For 13 films that contain yttrium, we calculated surface energy, mean nearest-neighbour distance and density of states near the Fermi level with PBEsol, using GPAW. The results are given in the following table.

| crystal | crystal structure | film | surface energy (J/m²) | mean nearest-neighbour distance (Å) | DOS within 0.2 eV of the Fermi level (states/eV per atom) |
|---|---|---|---|---|---|
| YB12(001) | Fm-3m | 11.2 Å | 3.894 | 1.761 | 0.17 |
| Y2Al3As2(001) | C2/m | 14.0 Å | 0.680 | 2.728 | 0.34 |
| YB2(11-20) | P6/mmm | 11.5 Å | 2.273 | 2.059 | 0.37 |
| YAuPb(110) | half-Heusler | 11.9 Å | 1.215 | 2.883 | 0.46 |
| YVAl6(100) | I4mm | 10.0 Å | 1.411 | 2.706 | 0.54 |
| YGa3(111) | Cu3Au type | 7.3 Å | 1.125 | 2.875 | 0.59 |
| NaYBi(100) | I4/mmm | 9.6 Å | 0.649 | 3.132 | 0.82 |
| YCo2Ge2(100) | I4/mmm | 7.8 Å | 2.005 | 2.413 | 0.86 |
| Y2C(10-11) | R-3m | 9.1 Å | 1.279 | 2.370 | 1.04 |
| Y3Au2(100) | P4/mbm | 12.1 Å | 1.282 | 2.911 | 1.14 |
| Y2In(11-20) | P6_3/mmc | 10.6 Å | 1.044 | 3.165 | 1.16 |
| LuY(10-10) | R-3m | 6.0 Å | 1.204 | 3.238 | 2.39 |
| LaY2(11-20) | P-6m2 | 3.6 Å | 1.105 | 3.393 | 2.61 |

The density of states near the Fermi level and the mean nearest-neighbour distance tend to rise together: a higher density of states near the Fermi level usually comes with a larger mean nearest-neighbour distance. Not every pair follows the rule. For Y2C(10-11) the density of states near the Fermi level is 1.04 states/eV per atom and for YAuPb(110) it is 0.46 states/eV per atom, yet the mean nearest-neighbour distance of Y2C(10-11) (2.370 Å) is smaller than that of YAuPb(110) (2.883 Å).